Using VASP 6.6.1 at the r2SCAN level, we calculated the density, lattice parameter a and formation energy of 11 crystals of space group Pm-3m that contain oxygen. The table summarizes the results.

```
crystal  density (g/cm³)   a (Å)  formation energy (eV/atom)
Cd3SiO             6.686  4.5583                       0.011
Cd3SnO             7.721  4.6646                      -0.199
MgCu3O4            6.291  4.1913                      -1.237
ZnCd3O4            7.766  4.6381                      -1.257
Zn3CdO4            7.155  4.4219                      -1.379
Ca3SiO             2.616  4.7071                      -1.638
Ca3GeO             3.306  4.7162                      -1.745
Ca3PbO             4.989  4.8532                      -1.776
Ca3SnO             3.760  4.8287                      -1.815
BaMg3O4            4.208  4.7652                      -2.255
Ca3ZnO4            4.005  4.6949                      -2.745
```

The lattice parameter a spans from 4.1913 Å for MgCu3O4 to 4.8532 Å for Ca3PbO. In most cases, the formation energy is lower where the lattice parameter a is larger. Compared with Zn3CdO4, Cd3SnO has a larger lattice parameter a, 4.6646 Å against 4.4219 Å, and nevertheless a higher formation energy, -0.199 eV/atom against -1.379 eV/atom. The mean lattice parameter a is 4.7600 Å among the 5 crystals that contain calcium and 4.5399 Å among the others. Ca3SiO and Ca3ZnO4 have nearly the same lattice parameter a (4.7071 Å and 4.6949 Å) but clearly different formation energies (-1.638 eV/atom and -2.745 eV/atom). Along the series Ca3SiO 4.7071 Å, Ca3GeO 4.7162 Å, Ca3SnO 4.8287 Å, Ca3PbO 4.8532 Å, where one element moves down its group, the lattice parameter a rises at each step.